# Crystals of the WC type: Fermi velocity and density of states near the Fermi level

For this exercise we computed the Fermi velocity and density of states near the Fermi level of 8 crystals of the WC type with LDA, using SIESTA, and collected the results in the following table. The crystal structures used here had been relaxed beforehand with PBE. Unlike the other columns, the mean atomic mass was not calculated but simply follows from the formula of each crystal.

\begin{tabular}{lrrr}
\hline
crystal & mean atomic mass (u) & mean Fermi velocity (×10⁵ m/s) & DOS within 0.2 eV of the Fermi level (states/eV per atom) \\
\hline
CuRh & 83.23 & 2.6 & 1.51 \\
CuRu & 82.31 & 3.5 & 1.30 \\
CuIr & 127.88 & 3.0 & 1.22 \\
CoCu & 61.24 & 2.8 & 1.19 \\
ZrHf & 134.86 & 3.0 & 0.94 \\
MoP & 63.46 & 6.1 & 0.40 \\
WSi & 105.96 & 4.9 & 0.33 \\
WC & 97.93 & 5.2 & 0.15 \\
\hline
\end{tabular}

Of all the crystals here, MoP has the highest Fermi velocity (6.1 ×10⁵ m/s), while CuRh has the lowest (2.6 ×10⁵ m/s). As a rule, though not without exceptions, the crystals whose Fermi velocity is higher are those whose density of states near the Fermi level is lower. Contrary to this tendency, CuRu has a higher Fermi velocity than CoCu (3.5 ×10⁵ m/s against 2.8 ×10⁵ m/s), while its density of states near the Fermi level is higher (1.30 states/eV per atom against 1.19 states/eV per atom). If we split the table into the 4 crystals that contain copper and the remaining ones, the mean Fermi velocity is 3.0 ×10⁵ m/s for the first group and 4.8 ×10⁵ m/s for the second.